**Degree of spin polarisation near the Fermi level, Fermi velocity, net spin moment per atom and density of states near the Fermi level of crystals that contain manganese**

The degree of spin polarisation near the Fermi level, Fermi velocity, net spin moment per atom and density of states near the Fermi level given here for 8 crystals that contain manganese are calculated values, obtained with WC in SIESTA 5.4.2. The geometries were taken from an earlier relaxation with PBE.

| crystal | degree of spin polarisation (%) | mean Fermi velocity (×10⁵ m/s) | net moment per atom (μB) | DOS within 0.2 eV of the Fermi level (states/eV per atom) |
|---|---|---|---|---|
| Mn2BiSb (P-6m2) | 0 | 5.2 | 1.713 | 0.51 |
| MnNi3 (Pmmm) | 31 | 2.1 | 1.242 | 1.22 |
| MnAlNiPd (P4mm) | 27 | 5.1 | 1.072 | 0.53 |
| MnRu3 (Cmmm) | 15 | 2.8 | 0.866 | 1.77 |
| MnNiTe2 (P-3m1) | 34 | 4.5 | 0.833 | 0.51 |
| MnNiTeSe (P3m1) | 38 | 3.9 | 0.802 | 0.46 |
| NbMnP2 (P-3m1) | 14 | 3.1 | 0.509 | 0.57 |
| MnRu3 (Pmmm) | 6 | 3.9 | 0.428 | 1.11 |

Among the crystals listed, MnRu3 (Cmmm) has the highest density of states near the Fermi level, at 1.77 states/eV per atom, and MnNiTeSe the lowest, at 0.46 states/eV per atom. Crystals with a higher Fermi velocity tend to have a lower density of states near the Fermi level. One departure is seen for MnAlNiPd, whose Fermi velocity of 5.1 ×10⁵ m/s is higher than the 3.9 ×10⁵ m/s of MnNiTeSe, while its density of states near the Fermi level of 0.53 states/eV per atom is higher than the 0.46 states/eV per atom of MnNiTeSe.